For this exercise, 18 films with (10-10) faces were calculated with LDA in VASP, and the table gives their surface energy and work function.

```json
[
  {"crystal": "TiFe2(10-10)", "crystal structure": "P6_3/mmc", "film": "11.9 Å", "surface energy (J/m²)": 3.232, "work function (eV)": 4.351},
  {"crystal": "Nb2GaC(10-10)", "crystal structure": "P6_3/mmc", "film": "8.0 Å", "surface energy (J/m²)": 3.118, "work function (eV)": 4.435},
  {"crystal": "LiFeS2(10-10)", "crystal structure": "P-3m1", "film": "5.8 Å", "surface energy (J/m²)": 0.533, "work function (eV)": 5.089},
  {"crystal": "NbSiC2(10-10)", "crystal structure": "P6_3mc", "film": "11.0 Å", "surface energy (J/m²)": 1.783, "work function (eV)": 4.444},
  {"crystal": "CuSn(10-10)", "crystal structure": "NiAs type", "film": "10.6 Å", "surface energy (J/m²)": 1.058, "work function (eV)": 4.606},
  {"crystal": "WN(10-10)", "crystal structure": "wurtzite", "film": "7.5 Å", "surface energy (J/m²)": 1.771, "work function (eV)": 4.656},
  {"crystal": "Fe2Ni(10-10)", "crystal structure": "CdI2 type", "film": "16.8 Å", "surface energy (J/m²)": 2.902, "work function (eV)": 4.627},
  {"crystal": "NbN(10-10)", "crystal structure": "NiAs type", "film": "7.6 Å", "surface energy (J/m²)": 2.705, "work function (eV)": 3.896},
  {"crystal": "MgAg(10-10)", "crystal structure": "R-3m", "film": "5.2 Å", "surface energy (J/m²)": 0.934, "work function (eV)": 4.008},
  {"crystal": "NiPt(10-10)", "crystal structure": "R-3m", "film": "4.6 Å", "surface energy (J/m²)": 2.449, "work function (eV)": 5.663},
  {"crystal": "TiMoN2(10-10)", "crystal structure": "P-3m1", "film": "12.2 Å", "surface energy (J/m²)": 2.462, "work function (eV)": 4.497},
  {"crystal": "Ba2TiNbS6(10-10)", "crystal structure": "P-3m1", "film": "11.5 Å", "surface energy (J/m²)": 0.384, "work function (eV)": 3.969},
  {"crystal": "Mg2Sn(10-10)", "crystal structure": "P-62m", "film": "14.6 Å", "surface energy (J/m²)": 0.648, "work function (eV)": 3.758},
  {"crystal": "ZrN(10-10)", "crystal structure": "NiAs type", "film": "10.9 Å", "surface energy (J/m²)": 2.568, "work function (eV)": 3.591},
  {"crystal": "RbC8(10-10)", "crystal structure": "P6/mmm", "film": "4.3 Å", "surface energy (J/m²)": 2.507, "work function (eV)": 4.396},
  {"crystal": "NiPd(10-10)", "crystal structure": "R-3m", "film": "6.1 Å", "surface energy (J/m²)": 2.213, "work function (eV)": 5.351},
  {"crystal": "Ti(10-10)", "crystal structure": "P6/mmm", "film": "16.7 Å", "surface energy (J/m²)": 2.373, "work function (eV)": 3.877},
  {"crystal": "Pd2Si(10-10)", "crystal structure": "P-62m", "film": "16.7 Å", "surface energy (J/m²)": 1.871, "work function (eV)": 5.048}
]
```

The surface energy does not follow the work function in any clear way for these crystals. Looking down the surface energy column, the largest value belongs to TiFe2(10-10) (3.232 J/m²) and the smallest to Ba2TiNbS6(10-10) (0.384 J/m²).